**Density of states near the Fermi level and maximum shift of a host atom computed for point defects in crystals that contain nitrogen**

The following table gives calculated values of density of states near the Fermi level and maximum shift of a host atom for 9 point defects in crystals that contain nitrogen. All calculations used PBE and were run in the unnamed plane-wave code.

| crystal | crystal structure | defect | DOS within 0.4 eV of the Fermi level (states/eV per atom) | max. shift of a host atom (Å) |
|---|---|---|---|---|
| Ti5Nb2N7 | C2/m | Ti vacancy (site 1 of 3), cell of 41 atoms | 0.410 | 0.1 |
| HfN | rock salt | C interstitial, cell of 33 atoms | 0.278 | 1.4 |
| TiNb3N4 | P-6m2 | O interstitial, cell of 33 atoms | 0.322 | 0.1 |
| In2CN | R-3m | C vacancy, cell of 27 atoms | 0.320 | 0.1 |
| Mn2HN | R-3m | N vacancy, cell of 27 atoms | 0.658 | 0.0 |
| ZrNbN2 | P-6m2 | Zr-on-Nb antisite, cell of 36 atoms | 0.382 | 0.0 |
| Zr2HfN3 | P2/m | N interstitial, cell of 25 atoms | 0.268 | 0.3 |
| Zr2Ti3N5 | R-3m | Zr-on-Ti antisite (site 1 of 2), cell of 40 atoms | 0.383 | 0.1 |
| Ti2Mo2CN | I-4m2 | Mo vacancy, cell of 29 atoms | 0.649 | 0.1 |

A larger maximum shift of a host atom mostly goes with a lower density of states near the Fermi level in this table. An exception: the Mo vacancy in Ti2Mo2CN has a larger maximum shift of a host atom than the Zr-on-Nb antisite in ZrNbN2 (0.1 Å and 0.0 Å), but the density of states near the Fermi level of the Mo vacancy in Ti2Mo2CN, 0.649 states/eV per atom, is higher than that of the Zr-on-Nb antisite in ZrNbN2, 0.382 states/eV per atom. Reading down the density of states near the Fermi level column, the highest value is that of the N vacancy in Mn2HN, 0.658 states/eV per atom, and the lowest value is that of the N interstitial in Zr2HfN3, 0.268 states/eV per atom.